Calculations with MACE-MPA-0 in MACE 0.3.16 gave the elastic constant C11, bulk modulus and Poisson's ratio of 12 crystals that contain rubidium, which are collected in the table below.

| crystal | structure | C11 (GPa) | bulk modulus (GPa) | Poisson's ratio |
|---|---|---|---|---|
| CsRbAgAsCl6 | F-43m | 34.13 | 24.1 | 0.3535 |
| RbPbBr3 | cubic perovskite | 43.71 | 20.1 | 0.3434 |
| RbScCdN2 | P-4m2 | 95.41 | 42.6 | 0.3383 |
| RbMgScN2 | P-4m2 | 114.49 | 47.3 | 0.3349 |
| Rb4ZnAsP | R3m | 23.30 | 14.2 | 0.3310 |
| RbCa4AsO3 | P-6m2 | 85.99 | 32.4 | 0.3308 |
| RbMnF3 | cubic perovskite | 94.11 | 54.5 | 0.2630 |
| RbGaSiO4 | P6_3 | 98.09 | 61.0 | 0.2589 |
| RbBiSe2 | R-3m | 55.42 | 30.2 | 0.2583 |
| RbNbO3 | cubic perovskite | 325.35 | 161.5 | 0.2300 |
| RbLiBi2O6 | R3 | 113.23 | 58.2 | 0.2282 |
| Rb2TaNbO6 | P4/mmm | 343.45 | 168.9 | 0.2268 |

On the whole, where the Poisson's ratio was higher, the bulk modulus was lower. This tendency did not hold for RbMgScN2 and RbBiSe2. Although RbMgScN2 had the higher Poisson's ratio (0.3349 against 0.2583), its bulk modulus of 47.3 GPa was higher than the 30.2 GPa of RbBiSe2. The highest Poisson's ratio in the table was that of CsRbAgAsCl6 (0.3535), and the lowest was that of Rb2TaNbO6 (0.2268).